Computed values for crystals that contain strontium: c-axis thermal expansion coefficient at 300 K, transverse speed of sound and elastic constant C11

For each of 7 crystals that contain strontium, the table gives the c-axis thermal expansion coefficient at 300 K, transverse speed of sound and elastic constant C11 as calculated with PBEsol in Quantum ESPRESSO.

```
crystal	c-axis thermal expansion coefficient at 300 K (×10⁻⁶/K)	transverse speed of sound (km/s)	C11 (GPa)
SrSi2 (I4_1/amd)	11.8	3.38	87.2
SrAgO2 (P4/mmm)	32.8	2.85	285.7
SrCd2As2 (P-3m1)	20.0	2.22	105.4
SrAuSb (P6_3/mmc)	20.4	1.93	138.7
SrZn5 (P6/mmm)	13.8	2.44	101.3
SrAlSiH (P3m1)	25.0	3.66	152.2
SrMg2Sb2 (P-3m1)	17.6	2.53	80.0
```

The c-axis thermal expansion coefficients at 300 K and elastic constants C11 broadly rise together: crystals with a larger c-axis thermal expansion coefficient at 300 K mostly show a higher elastic constant C11. One departure from the tendency involves SrMg2Sb2 and SrSi2. Although SrMg2Sb2 has the larger c-axis thermal expansion coefficient at 300 K of the two, at 17.6 ×10⁻⁶/K against 11.8 ×10⁻⁶/K, its elastic constant C11 of 80.0 GPa is lower than the 87.2 GPa of SrSi2. Of the crystals listed, SrAgO2 has the highest elastic constant C11 (285.7 GPa) and SrMg2Sb2 the lowest elastic constant C11 (80.0 GPa).